The table below lists the band gaps of 7 crystals with the zinc-blende structure, calculated with LDA in Quantum ESPRESSO. The crystal structures used in these calculations had previously been relaxed with PBE. The mean atomic mass requires no calculation of the crystal, as it is fixed by the chemical formula.

| crystal | band gap (eV) | mean atomic mass (u) |
|---|---|---|
| InN | 0.0 | 64 |
| PtSi | 0.0 | 112 |
| NiSi | 0.0 | 43 |
| CdTe | 0.4 | 120 |
| GaN | 1.6 | 42 |
| AlN | 3.2 | 20 |
| BN | 4.4 | 12 |

There is a general tendency for the band gap to be smaller in crystals with a higher mean atomic mass. Not every pair follows the trend, however. CdTe has a higher mean atomic mass than InN, with 120 u compared with 64 u, but its band gap of 0.4 eV is larger than the 0.0 eV of InN. Among the crystals in the table, 4 contain nitrogen. Their mean band gap is 2.3 eV, while that of the rest is 0.1 eV. Descending one group of the periodic table gives the series BN 4.4 eV, AlN 3.2 eV, GaN 1.6 eV, InN 0.0 eV. The band gap decreases steadily along it.